Listed below are 7 crystals that contain sulfur. Their formation energy and maximum atomic spin moment were calculated in VASP with PBEsol.

<table>
<tr><th>crystal</th><th>structure</th><th>formation energy (eV/atom)</th><th>max. spin moment of an atom (μB)</th></tr>
<tr><td>FeSO4</td><td>Cmcm</td><td>−1.3139</td><td>3.60</td></tr>
<tr><td>Ta5NbV2S12</td><td>P321</td><td>−1.2495</td><td>1.76</td></tr>
<tr><td>Mg2MnS3</td><td>I-4m2</td><td>−1.1148</td><td>4.00</td></tr>
<tr><td>BaCrTeS</td><td>Pmm2</td><td>−0.9768</td><td>3.53</td></tr>
<tr><td>Li2TaVGa2S8</td><td>C2/m</td><td>−0.9047</td><td>1.52</td></tr>
<tr><td>HfVSn2S8</td><td>C2/m</td><td>−0.7552</td><td>0.85</td></tr>
<tr><td>Fe2PS5</td><td>Imma</td><td>−0.1642</td><td>0.85</td></tr>
</table>

- Crystals that contain vanadium (3 of them) average 1.38 μB in maximum atomic spin moment, against 3.00 μB for the others.
- Crystals with a larger maximum atomic spin moment mostly have a lower formation energy.
- Mg2MnS3 and FeSO4 go against this. Mg2MnS3 has the larger maximum atomic spin moment (4.00 μB against 3.60 μB) but a higher formation energy (−1.1148 eV/atom against −1.3139 eV/atom).